We calculated minimum direct gaps for 19 crystals that contain bromine. The method was G0W0@PBE and the program was VASP 6.6.1. The results are collected in the table below. Before these calculations, each structure had been relaxed with PBE+D3(BJ). Unlike the other columns, the mean atomic mass was not computed. It is simply read off from the formula.

| crystal | structure | minimum direct gap (eV) | mean atomic mass (u) |
|---|---|---|---|
| Mg2AsBr | R3m | 0.988 | 51 |
| NbSe2Br2 | C2/m | 1.529 | 82 |
| CuBr | P4/nmm | 1.885 | 72 |
| SiPBr | Ima2 | 2.314 | 46 |
| GaSBr | Pmmn | 2.422 | 61 |
| AuBr | I4_1/amd | 2.443 | 138 |
| AuBr | P4_2/ncm | 2.546 | 138 |
| Al2Se2BrCl | Pmm2 | 2.626 | 55 |
| ZrBrN | Pmmn | 2.884 | 62 |
| LiCuBr2 | P-4m2 | 3.124 | 58 |
| LiInBr4 | Cmmm | 3.136 | 74 |
| SbBr3 | R-3 | 3.365 | 90 |
| BiBrO | P4/nmm | 3.531 | 102 |
| InBrO | Pmmn | 3.690 | 70 |
| In2BrClO2 | Pmm2 | 3.874 | 63 |
| LiScBr4 | Cmmm | 4.565 | 62 |
| MgBr2 | CdI2 type | 6.609 | 61 |
| Mg2BrCl3 | P3m1 | 7.190 | 39 |
| BeBr2 | Ibam | 7.757 | 56 |

Put the minimum direct gap column next to the mean atomic mass column and no pattern appears. In this set there is no clear link between them. BeBr2 has the largest minimum direct gap in the table, 7.757 eV. At the other end, Mg2AsBr has the smallest minimum direct gap, 0.988 eV. Although GaSBr and AuBr (I4_1/amd) agree closely in minimum direct gap (2.422 eV against 2.443 eV), they differ clearly in mean atomic mass. The values are 61 u and 138 u.